For 19 crystals of space group R-3m, the mean nearest-neighbour distances given here were calculated with LDA, using CP2K. The column for mean atomic mass needs no calculation, since it follows from the chemical formula.

| crystal | mean atomic mass (u) | mean nearest-neighbour distance (Å) |
|---|---|---|
| Bi8Te9 | 165.90 | 3.08 |
| CdPbTe2 | 143.70 | 3.04 |
| Sb8Te9 | 124.85 | 3.01 |
| In3Te4 | 122.12 | 2.92 |
| In2GeTe4 | 116.10 | 2.90 |
| TlBiS2 | 119.37 | 2.89 |
| In2Te2S | 103.38 | 2.84 |
| Sc2Te3 | 94.54 | 2.83 |
| As8Te9 | 102.81 | 2.82 |
| Mg4SiGe | 32.99 | 2.73 |
| RbScS2 | 48.64 | 2.72 |
| ZnGeS2 | 50.53 | 2.54 |
| Zn5TeS4 | 58.27 | 2.50 |
| Mo4S3 | 68.57 | 2.41 |
| YSc2InN4 | 43.71 | 2.26 |
| Sc2AlInN4 | 35.97 | 2.17 |
| RbKGe2O3 | 45.40 | 2.14 |
| TiAl2B6 | 18.52 | 1.92 |
| YCuO2 | 46.11 | 1.91 |

Of all entries, YCuO2 has the smallest mean nearest-neighbour distance at 1.91 Å, and Bi8Te9 the largest at 3.08 Å. As a rule, though with some exceptions, the crystals with the larger mean nearest-neighbour distances also have the higher mean atomic masses. Mg4SiGe goes against this trend. Its mean nearest-neighbour distance is larger than that of Mo4S3, 2.73 Å against 2.41 Å. Yet its mean atomic mass is lower, 32.99 u against 68.57 u. Moving one element down its group gives the series As8Te9 2.82 Å, Sb8Te9 3.01 Å, Bi8Te9 3.08 Å, and along it the mean nearest-neighbour distance grows with each step.